## Crystals of space group Pmn2_1 and their band gap and mean nearest-neighbour distance

This table gives band gap and mean nearest-neighbour distance for 8 crystals of space group Pmn2_1. The values are not measured. They were calculated with PBE+D3(BJ), using VASP. PBE+D3(BJ) usually gives band gaps that are smaller than measured ones.

| crystal | band gap (eV) | mean nearest-neighbour distance (Å) |
|---|---|---|
| W2TeSe3 | 0.841 | 2.568 |
| InAuAsCl | 0.000 | 2.506 |
| VInSe4 | 0.000 | 2.512 |
| ScNbTe2Se2 | 0.000 | 2.679 |
| WMoTe2Se2 | 0.000 | 2.614 |
| InAuSbCl | 0.000 | 2.598 |
| TaIrTe4 | 0.000 | 2.700 |
| InAuPCl | 0.000 | 2.409 |

The mean nearest-neighbour distance is largest for TaIrTe4, at 2.700 Å, and smallest for InAuPCl, at 2.409 Å. There is no clear trend linking the band gap to the mean nearest-neighbour distance in this set of crystals.